The table lists the elastic constant C13 and maximum zone-centre phonon frequency without LO shift of 9 crystals of space group P-3m1, which we calculate with LDA in SIESTA 5.4.2.

```
crystal    C13 (GPa)  max. phonon at Γ, no LO shift (cm⁻¹)
ZrTiS4         10.29                                 370.3
Ge3SeS2        50.77                                 262.8
Al3Co2         79.70                                 404.9
Mg2CdBi2       32.69                                 215.4
HfMoN2        198.64                                 600.2
In3Cu2         60.59                                 190.6
Ge2Bi2Se5      35.79                                 191.6
TiMoN2        202.75                                 643.1
ZrMoN2        197.84                                 588.2
```

Of all crystals listed, TiMoN2 shows the highest maximum zone-centre phonon frequency without LO shift, at 643.1 cm⁻¹, while In3Cu2 shows the lowest, at 190.6 cm⁻¹. Crystals with a higher maximum zone-centre phonon frequency without LO shift tend to have a higher elastic constant C13 as well, although the trend is not strict. The tendency does not hold for ZrTiS4 and In3Cu2. With a maximum zone-centre phonon frequency without LO shift of 370.3 cm⁻¹, ZrTiS4 exceeds In3Cu2 (190.6 cm⁻¹) in this respect, but its elastic constant C13 of 10.29 GPa is lower than that of In3Cu2, which is 60.59 GPa.